MACE-MPA-0 calculations with MACE were performed for 14 crystals of space group Cmcm, and the resulting bulk modulus, longitudinal speed of sound and shear modulus are given in the table.

```
crystal	bulk modulus (GPa)	longitudinal speed of sound (km/s)	shear modulus (GPa)
Ti2As2O	37.37	3.977	14.91
Pt3Si2	207.92	4.575	63.10
NiCu2Sn	123.39	4.460	43.63
SnSbClO2	51.67	3.703	18.12
CsAgO	22.76	2.658	7.44
Ba2SrO3	67.42	4.406	30.71
BaZr2SnO6	130.31	6.271	72.73
YRe2GeC	162.33	4.465	45.50
ThFe2SiC	150.64	5.099	63.10
Cu3Ag3Pt	110.46	3.752	34.42
VCdO3	85.06	4.926	11.13
MgVO3	101.80	7.222	33.30
CsBaI3	11.18	2.101	4.63
CoRuH3	169.51	5.296	39.48
```

In most cases, the shear modulus is higher where the bulk modulus is higher. One counterexample is found in CoRuH3, whose bulk modulus is higher than that of BaZr2SnO6 (169.51 GPa against 130.31 GPa) while its shear modulus is lower (39.48 GPa against 72.73 GPa). The upper end of the bulk modulus range is occupied by Pt3Si2 (207.92 GPa) and the lower end by CsBaI3 (11.18 GPa). The 7 crystals that contain oxygen show a mean bulk modulus of 70.91 GPa, compared with 133.63 GPa for the remaining ones.